This table holds calculated densities of states near the Fermi level for 11 crystals of space group R-3m that contain carbon. The calculations used LDA and were run in FLEUR MaX-R8.1. The geometries come from a prior relaxation carried out with PBE. The mean atomic mass in the table is not a result of the calculations. It follows from the formula of each crystal.

| crystal | mean atomic mass (u) | DOS within 0.2 eV of the Fermi level (states/eV per atom) |
|---|---|---|
| ZrTiC2 | 40.8 | 0.16 |
| Hf5C2N3 | 95.8 | 0.23 |
| Ti4WC5 | 43.5 | 0.26 |
| TiTaC2 | 63.2 | 0.30 |
| ZrMoC2 | 52.8 | 0.33 |
| Ti5C2N3 | 30.5 | 0.34 |
| TiWC2 | 63.9 | 0.35 |
| Ta2Nb3C5 | 70.1 | 0.37 |
| ZrVC2 | 41.5 | 0.46 |
| Ti2C | 35.9 | 0.64 |
| CrMoC2 | 43.0 | 0.79 |

Across the table, the density of states near the Fermi level and the mean atomic mass vary without a clear pattern between them. The highest density of states near the Fermi level in the table belongs to CrMoC2 (0.79 states/eV per atom), the lowest to ZrTiC2 (0.16 states/eV per atom).